**Calculated lattice parameter a and minimum direct gap of crystals of space group R-3m that contain nitrogen**

The table covers 6 crystals of space group R-3m that contain nitrogen. Each row gives lattice parameter a and minimum direct gap as calculated with r2SCAN+rVV10, using the unnamed plane-wave code.

\begin{tabular}{lrr}
\hline
crystal & a (Å) & minimum direct gap (eV) \\
\hline
Ga3AlN4 & 2.9455 & 2.31 \\
Sc3AlN4 & 3.1054 & 1.89 \\
AlIn3N4 & 3.1768 & 1.37 \\
Y3AlN4 & 3.3362 & 1.57 \\
LaY4N5 & 3.5036 & 0.73 \\
CdCN2 & 3.5226 & 2.75 \\
\hline
\end{tabular}

CdCN2 has the largest lattice parameter a in the table, 3.5226 Å, and Ga3AlN4 the smallest, 2.9455 Å. Sorting by lattice parameter a does not bring the minimum direct gap into any clear order in this set. Nearly the same lattice parameter a, 3.5036 Å for LaY4N5 and 3.5226 Å for CdCN2, comes here with clearly different values of minimum direct gap: 0.73 eV and 2.75 eV.